## Minimum direct gap, electron affinity and mean nearest-neighbour distance of films that contain selenium

This page collects calculated minimum direct gap, electron affinity and mean nearest-neighbour distance for 13 films that contain selenium. The calculations used PBEsol in VASP.

| crystal | crystal structure | film | minimum direct gap (eV) | electron affinity (eV) | mean nearest-neighbour distance (Å) |
|---|---|---|---|---|---|
| Ge4SnTe4Se(11-20) | R3m | 4.2 Å | 0.6 | 4.01 | 2.7135 |
| Bi2Se3(100) | Pnma | 11.7 Å | 1.0 | 4.36 | 2.7687 |
| BiSbTe2Se(010) | Cm | 6.4 Å | 0.2 | 4.41 | 2.7928 |
| Hg2TeSe(110) | Pmc2_1 | 7.8 Å | 0.6 | 4.47 | 2.6431 |
| Zn3SeS2(11-20) | R3m | 5.8 Å | 2.5 | 3.51 | 2.2896 |
| MgCdSe2(11-20) | R-3m | 7.9 Å | 0.6 | 4.52 | 2.5971 |
| Te8Se(100) | C2 | 14.8 Å | 0.5 | 4.25 | 2.7863 |
| BaSeO3(010) | P2_1/m | 11.3 Å | 3.5 | 2.69 | 1.8992 |
| Cd4TeSeS2(010) | Cm | 6.4 Å | 1.8 | 3.98 | 2.5381 |
| CdSe2O5(001) | C2/c | 10.4 Å | 3.3 | 3.48 | 1.7754 |
| RuSe2(001) | Pa-3 | 9.0 Å | 0.6 | 4.38 | 2.3883 |
| Sn2SeS(11-20) | R-3m | 8.3 Å | 0.8 | 3.82 | 2.6710 |
| InSe(001) | Pnnm | 8.3 Å | 1.3 | 4.24 | 2.6539 |

In this table, the minimum direct gap tends to drop as the mean nearest-neighbour distance rises. InSe(001) breaks the pattern when set beside RuSe2(001). Its mean nearest-neighbour distance is larger (2.6539 Å against 2.3883 Å). Its minimum direct gap, however, is larger (1.3 eV against 0.6 eV).